Films with (100) faces: minimum direct gap, electron affinity and ionisation energy

This screening covers 13 films with (100) faces. For each crystal, the minimum direct gap, electron affinity and ionisation energy were computed at the LDA level using CP2K. All calculations start from structures that PBE had already relaxed.

| crystal | crystal structure | film | minimum direct gap (eV) | electron affinity (eV) | ionisation energy (eV) |
|---|---|---|---|---|---|
| Al2In3Sb3As2(100) | Imm2 | 8.9 Å | 0.6 | 4.164 | 4.8 |
| Sn4PbSe5(100) | I4/mmm | 8.6 Å | 0.8 | 4.098 | 4.9 |
| ZnHg4Te5(100) | I-4m2 | 7.0 Å | 0.9 | 4.276 | 5.2 |
| GaInAsP(100) | Pmn2_1 | 8.3 Å | 1.1 | 4.134 | 5.3 |
| In2SeS(100) | Pmn2_1 | 8.2 Å | 1.2 | 4.628 | 5.8 |
| Sc2GeTe3Se(100) | Imm2 | 5.8 Å | 1.3 | 4.392 | 5.3 |
| Al2AsP(100) | P-4m2 | 17.9 Å | 1.3 | 4.559 | 5.5 |
| AlGa2P3(100) | Imm2 | 11.7 Å | 1.4 | 4.434 | 5.6 |
| GaAlN2(100) | Pmn2_1 | 4.8 Å | 1.5 | 4.228 | 5.7 |
| K2CdSiSe4(100) | I-4 | 11.3 Å | 1.5 | 3.792 | 5.3 |
| Al2Ga3P5(100) | I-4m2 | 7.8 Å | 1.7 | 4.410 | 5.6 |
| ZrTiO4(100) | I-4m2 | 7.8 Å | 3.1 | 4.381 | 7.2 |
| CO2(100) | P4_12_12 | 4.1 Å | 4.8 | 3.715 | 8.4 |

In this table, minimum direct gap and ionisation energy mostly rise together. A few crystals may depart from this. K2CdSiSe4(100) and In2SeS(100) run against this trend. K2CdSiSe4(100) has the larger minimum direct gap (1.5 eV against 1.2 eV). Yet its ionisation energy is lower, at 5.3 eV against 5.8 eV. Of all crystals listed, CO2(100) has the highest ionisation energy (8.4 eV). Al2In3Sb3As2(100) has the lowest ionisation energy (4.8 eV).